None of the numbers below were measured. The Young's modulus and volume per atom of these 12 crystals of two elements were calculated with vdW-DF-C09 in SIESTA.

| crystal | structure | Young's modulus (GPa) | volume per atom (Å³) |
|---|---|---|---|
| IrO2 | Pa-3 | 390 | 9.61 |
| WMo | CsCl type | 378 | 15.65 |
| RhW | WC type | 310 | 14.65 |
| Fe3Si | Cu3Au type | 179 | 11.11 |
| HfO2 | I4_1/amd | 128 | 13.92 |
| PtTe2 | CdI2 type | 77 | 25.01 |
| CdAg | CsCl type | 76 | 18.10 |
| ZnO | wurtzite | 75 | 11.84 |
| Li3Bi | Fm-3m | 58 | 18.95 |
| ZnCl2 | R-3m | 47 | 20.49 |
| LaAg | CsCl type | 38 | 25.72 |
| In2Te5 | I4/m | 35 | 33.60 |

No crystal in the table exceeds the volume per atom of In2Te5, at 33.60 Å³, and none falls below that of IrO2, at 9.61 Å³. Here Young's modulus and volume per atom pull in opposite directions. Where the Young's modulus is higher, the volume per atom is usually smaller. Compare WMo with ZnO. WMo has a higher Young's modulus, 378 GPa against 75 GPa, and still its volume per atom, at 15.65 Å³, is larger than that of ZnO, at 11.84 Å³. A further case involves PtTe2 and Li3Bi: although PtTe2 has the higher Young's modulus, 77 GPa to the 58 GPa of Li3Bi, the volume per atom of PtTe2 is larger, 25.01 Å³ against 18.95 Å³. Split the table in two. The 3 crystals that contain oxygen average 11.79 Å³ in volume per atom, the others 20.36 Å³.